Crystals that contain niobium: volume per atom and formation energy

Below are the volume per atom and formation energy of 9 crystals that contain niobium. They were calculated, not measured. The method was PBEsol, and the program was VASP 6.6.1. The mean atomic mass depends only on the formula. It is not an output of the calculations.

| crystal | volume per atom (Å³) | formation energy (eV/atom) | mean atomic mass (u) |
|---|---|---|---|
| Li2Nb2N3F3 (C2) | 11.6 | -1.89 | 29.9 |
| TiNb3Co8 (P-4m2) | 12.0 | -0.24 | 66.5 |
| ScNbCd2O6 (P4/mmm) | 12.7 | -2.07 | 45.9 |
| TaNb2VO10 (P-4) | 13.6 | -2.66 | 41.3 |
| TaNb2Ru9 (Cmmm) | 14.3 | -0.15 | 106.4 |
| HfNbSiC (R3m) | 14.5 | -0.63 | 77.9 |
| NbIr (P4/mmm) | 15.6 | -0.55 | 142.6 |
| NbAu3 (P4/mmm) | 17.0 | -0.14 | 171.0 |
| NbAg (Cmme) | 17.0 | 0.06 | 100.4 |

No crystal in the table exceeds the formation energy of NbAg, which is 0.06 eV/atom. None falls below that of TaNb2VO10, which is -2.66 eV/atom. Where the mean atomic mass is higher, the formation energy is mostly higher too. An exception appears with NbIr and NbAg. With 142.6 u, NbIr has the higher mean atomic mass, while NbAg has 100.4 u. The formation energy of NbIr, -0.55 eV/atom, is lower than the 0.06 eV/atom of NbAg.